# Bulk modulus and shear modulus for a set of crystals that contain chlorine

For 9 crystals that contain chlorine, bulk modulus and shear modulus were calculated with PBEsol using VASP. The results are given below.

| crystal | structure | bulk modulus (GPa) | shear modulus (GPa) |
|---|---|---|---|
| Li5BrCl4 | Immm | 34 | 22 |
| TlCl | CsCl type | 30 | 12 |
| K3AgCl4 | Pm-3m | 24 | 11 |
| AuCl | I4_1/amd | 18 | 3 |
| Cs2AlCuCl6 | P-3m1 | 16 | 7 |
| LiBiCl6 | R-3 | 15 | 8 |
| K2NiCl4 | P4/mmm | 15 | 9 |
| Cs3BrCl2 | Immm | 14 | 6 |
| Cs2PbCl6 | Fm-3m | 11 | 6 |

Crystals with a higher bulk modulus tend to have a higher shear modulus as well. AuCl and LiBiCl6 do not follow this tendency. AuCl has the higher bulk modulus (18 GPa against 15 GPa), but its shear modulus is lower (3 GPa against 8 GPa). Separating the 3 crystals that contain caesium from the others gives mean bulk moduli of 14 GPa and 23 GPa, respectively.